# Values of density and mean nearest-neighbour distance in crystals of space group Cm that contain tin

Below are calculated density and mean nearest-neighbour distance for 12 crystals of space group Cm that contain tin. The values come from PBEsol calculations run in GPAW 26.7.0. No calculation is involved in the mean atomic mass. It is fixed by the formula. Whether every crystal here can be synthesised is not established by the calculations, and some are purely hypothetical.

| crystal | density (g/cm³) | mean atomic mass (u) | mean nearest-neighbour distance (Å) |
|---|---|---|---|
| Sn5PbTeSe2S3 | 6.32 | 98.54 | 2.8885 |
| Ge2SnTe3 | 6.47 | 107.80 | 2.8705 |
| Sn2Sb2Se5 | 5.92 | 97.31 | 2.7721 |
| GeSnSe2 | 6.08 | 87.32 | 2.7603 |
| Si3Ge6Sn2Pb | 5.32 | 80.39 | 2.4869 |
| Si2Ge7Sn3 | 5.09 | 76.73 | 2.4865 |
| Si4Ge7Sn3 | 4.79 | 69.78 | 2.4469 |
| Si3Ge2Sn | 4.16 | 58.04 | 2.4202 |
| Cu2HgSnSeS3 | 5.93 | 77.69 | 2.3519 |
| Si8Ge6SnC | 4.03 | 49.45 | 2.2754 |
| Si11Ge2SnC2 | 3.40 | 37.31 | 2.1576 |
| Sc2Cd3SnO8 | 5.84 | 48.13 | 2.0729 |

Crystals with a higher density tend to have a higher mean atomic mass as well. The trend does not hold for Sc2Cd3SnO8 compared with Si4Ge7Sn3. With a density of 5.84 g/cm³ against 4.79 g/cm³, Sc2Cd3SnO8 still has the lower mean atomic mass, 48.13 u against 69.78 u. Si4Ge7Sn3 is less dense than Sc2Cd3SnO8 although its atoms are heavier, since each atom occupies more volume, 24.17 Å³ against 13.69 Å³. For Cu2HgSnSeS3 and Sc2Cd3SnO8 the density nearly matches (5.93 g/cm³, 5.84 g/cm³), while the mean atomic mass clearly does not (77.69 u, 48.13 u).